Here are 9 crystals that contain oxygen with their band gap on the k-point mesh and maximum atomic spin moment, calculated with r2SCAN using VASP 6.6.1. The crystal structures were relaxed with PBE+U before these calculations. A gap below 0.1 eV counts as zero.

| crystal | structure | gap on the k-point mesh (eV) | max. spin moment of an atom (μB) |
|---|---|---|---|
| MnFe3Co2O8 | R-3m | 0.0 | 4.1 |
| Co2Sn3O8 | R-3m | 0.0 | 2.6 |
| SrYCo4O7 | C2 | 0.0 | 2.7 |
| Ca4Cr3MoO12 | P1 | 0.2 | 2.7 |
| MnFe2O4 | spinel | 0.3 | 4.3 |
| LiTaNiO4 | C2 | 0.7 | 1.7 |
| K5FeO4 | Pmmn | 1.5 | 4.0 |
| Ba3Fe2O6 | I4/mmm | 1.8 | 3.9 |
| NaVZnO4 | Cmcm | 3.4 | 0.0 |

I can't see any clear relation between the band gap on the k-point mesh and the maximum atomic spin moment in this table. Averaged over the 3 crystals that contain cobalt, the band gap on the k-point mesh comes to 0.0 eV. For the rest it is 1.3 eV.